Table of band gap on the k-point mesh and net spin moment per atom for crystals of space group P6_3mc

Calculations with PBE+U in VASP 6.6.1 gave the band gap on the k-point mesh and net spin moment per atom shown here. The table contains 10 crystals of space group P6_3mc. Zero stands for any gap under 0.1 eV.

```
crystal      gap on the k-point mesh (eV)  net moment per atom (μB)
Li4Eu4GaSn3                          0.00                       2.5
Fe2Ni3GeO8                           2.02                       0.3
Sr4Gd3Cu3                            0.00                       2.4
MnTl6O4                              0.88                       0.5
RbFe4SbO7                            0.21                       0.0
LiGdSn                               0.00                       1.2
Gd8Al3Co                             0.00                       4.8
KV3F10                               2.56                       0.4
Rb3K3MnO4                            0.92                       0.0
Cs3Rb3CoO4                           0.46                       0.0
```

A larger band gap on the k-point mesh tends to go with a smaller net spin moment per atom. The rule does not hold for every pair. KV3F10 and RbFe4SbO7 go against this tendency. KV3F10 has the larger band gap on the k-point mesh of the two (2.56 eV against 0.21 eV). Yet its net spin moment per atom is larger (0.4 μB against 0.0 μB). Another exception is the pair of Fe2Ni3GeO8 and Cs3Rb3CoO4. Fe2Ni3GeO8 has the larger band gap on the k-point mesh, with 2.02 eV against 0.46 eV. Yet the net spin moment per atom of Fe2Ni3GeO8 is larger, with 0.3 μB against 0.0 μB.

Some crystals in this list exist only on paper. The calculations do not show whether they can be made.